### Crystals of space group I-42d: minimum optical phonon frequency and volume per atom

Calculated values of minimum optical phonon frequency and volume per atom for 17 crystals of space group I-42d follow. Method: r2SCAN. Program: VASP 6.6.1.

| crystal | min. optical phonon at Γ (cm⁻¹) | volume per atom (Å³) |
|---|---|---|
| MgSiN2 | 304 | 10.541 |
| MgTiN2 | 274 | 12.474 |
| TiCdN2 | 108 | 13.954 |
| Cd2GeO4 | 61 | 14.500 |
| BeSnP2 | 106 | 19.874 |
| CdSiP2 | 70 | 21.229 |
| SiPbP2 | 49 | 22.643 |
| SiSnAs2 | 48 | 24.338 |
| AlAgSe2 | 28 | 24.567 |
| SiSe2 | 72 | 26.407 |
| Mg2TeS | 73 | 27.582 |
| TlAgSe2 | 24 | 29.244 |
| AlAuTe2 | 20 | 29.962 |
| GaAuTe2 | 21 | 30.022 |
| Hg2TeS | 17 | 30.527 |
| InAuTe2 | 17 | 33.305 |
| AgInTe2 | 29 | 34.054 |

AgInTe2 has the largest volume per atom in the table (34.054 Å³), MgSiN2 the smallest volume per atom (10.541 Å³). The minimum optical phonon frequency mostly falls as the volume per atom rises, being lower in crystals whose volume per atom is larger. Against this, Mg2TeS has a larger volume per atom than SiPbP2 (27.582 Å³ against 22.643 Å³) but a higher minimum optical phonon frequency (73 cm⁻¹ against 49 cm⁻¹). Series with one element going down a group: AlAuTe2 29.962 Å³, GaAuTe2 30.022 Å³, InAuTe2 33.305 Å³. The volume per atom rises throughout.